### Computed densities of states near the Fermi level, crystals of space group P-3m1

Scope: 12 crystals of space group P-3m1. Quantities: densities of states near the Fermi level. Method: r2SCAN, run in VASP 6.6.1. Before these calculations, all structures had been relaxed with rev-vdW-DF2. The column for mean atomic mass follows directly from each formula and involves no calculation of the crystal.

```
crystal    mean atomic mass (u)  DOS within 0.2 eV of the Fermi level (states/eV per atom)
PdReTe4                  133.84                                                       0.86
PdWTe4                   133.44                                                       0.51
HfTiTe4                  122.79                                                       0.32
TiSnTe4                  112.83                                                       0.40
TiMoTe4                  109.04                                                       0.43
ZrTiTe4                  108.25                                                       0.35
Ga2Ge2Te5                102.52                                                       0.34
Ga2Ge2Se5                 75.51                                                       0.13
HfVSe2S2                  75.25                                                       0.27
ZrW2S6                    72.36                                                       0.30
VSnSe2S2                  65.29                                                       0.29
B2PN                      16.65                                                       0.27
```

Of all entries, PdReTe4 has the highest density of states near the Fermi level (0.86 states/eV per atom). The lowest belongs to Ga2Ge2Se5 (0.13 states/eV per atom). Sorting by density of states near the Fermi level shows a tendency: a higher density of states near the Fermi level is usually paired with a higher mean atomic mass. The tendency does not hold for VSnSe2S2 and Ga2Ge2Se5. Although VSnSe2S2 has the higher density of states near the Fermi level, 0.29 states/eV per atom against 0.13 states/eV per atom, its mean atomic mass of 65.29 u is lower than the 75.51 u of Ga2Ge2Se5. For the 7 crystals that contain tellurium, the mean density of states near the Fermi level is 0.46 states/eV per atom, compared with 0.25 states/eV per atom for the others.